**Defect formation energy and maximum shift of a host atom of point defects in crystals that contain hafnium**

Each row is one of 13 point defects in crystals that contain hafnium. The columns give the defect formation energy and maximum shift of a host atom. These are calculated values, obtained with SevenNet-0 in SevenNet 0.13.0.

| crystal | crystal structure | defect | defect formation energy (eV) | max. shift of a host atom (Å) |
|---|---|---|---|---|
| Zr3HfCN3 | Amm2 | N interstitial, cell of 33 atoms | 1.19 | 0.4 |
| KLaHf2O6 | I-42m | O vacancy (4-fold site), cell of 39 atoms | 6.59 | 0.4 |
| HfWN2 | P-6m2 | B interstitial, cell of 33 atoms | −2.19 | 1.9 |
| Hf3TiO8 | I-42m | F interstitial, cell of 25 atoms | 0.52 | 0.4 |
| HfTiPb2O6 | Pmm2 | Hf-on-Ti antisite, cell of 40 atoms | −1.19 | 0.1 |
| ZrHfTi2Si8 | Pm | Si vacancy (site 6 of 8), cell of 23 atoms | 0.96 | 0.4 |
| ZrHf3C2N2 | P4mm | Hf vacancy (site 1 of 3), cell of 31 atoms | 5.90 | 0.2 |
| HfTi3O8 | Cm | O vacancy (site 1 of 8), cell of 35 atoms | 4.35 | 0.4 |
| HfTiN2 | Cm | Hf vacancy (site 3 of 3), cell of 23 atoms | 3.30 | 0.1 |
| Hf2TiSi6 | C222 | Si-on-Ti antisite, cell of 36 atoms | 2.83 | 0.2 |
| ZrHfO4 | I4_1/a | O interstitial, cell of 25 atoms | 1.92 | 0.8 |
| HfN | rock salt | B interstitial, cell of 33 atoms | 2.92 | 1.5 |
| HfTi2 | P-3m1 | Ti-on-Hf antisite, cell of 24 atoms | 0.11 | 0.1 |

The defect formation energy is highest for the O vacancy in KLaHf2O6 and lowest for the B interstitial in HfWN2. The values are 6.59 eV and −2.19 eV. In this table, the maximum shift of a host atom says little about the defect formation energy. The defects listed have no charge. Their energies use the pure elements as the source and sink of atoms.